For each of 14 films that contain oxygen, the table shows the band gap and electron affinity. These are calculated values (r2SCAN, GPAW 26.7.0).

```
crystal        crystal structure    film  band gap (eV)  electron affinity (eV)
TaRhO4(110)               I4_1md   7.1 Å          0.731                    6.07
SnSiO4(100)               Pmn2_1   8.9 Å          1.060                    5.58
GeO2(110)                  I-42d   5.4 Å          2.994                    5.36
TiO2(110)                 rutile  13.0 Å          2.507                    5.21
AlAgO2(010)               Pna2_1  10.3 Å          1.153                    4.86
GeSnO4(100)                I-4m2   5.9 Å          1.781                    4.82
NaReO4(001)               I4_1/a   5.8 Å          4.070                    4.30
TiSiO4(100)                 C2/m  13.3 Å          1.804                    4.21
Ta2O5(010)                  Cmmm   6.6 Å          2.392                    3.50
YNbO4(010)                  Imm2   6.6 Å          4.672                    2.29
SiO2(100)               I4_1/amd   7.0 Å          5.342                    2.11
Sr2MgWO6(100)               I4/m   5.5 Å          3.062                    1.93
HfO2(100)                   C2/m  18.9 Å          4.049                    1.87
BaO2(001)                 I4/mmm   6.9 Å          2.874                    1.68
```

Where the electron affinity is larger, the band gap is usually smaller. The tendency does not hold for GeO2(110) and TiSiO4(100). With 5.36 eV, GeO2(110) has a larger electron affinity than TiSiO4(100) (4.21 eV), while its band gap, 2.994 eV, is larger than that of TiSiO4(100) (1.804 eV). Of all entries, SiO2(100) has the largest band gap (5.342 eV) and TaRhO4(110) the smallest band gap (0.731 eV).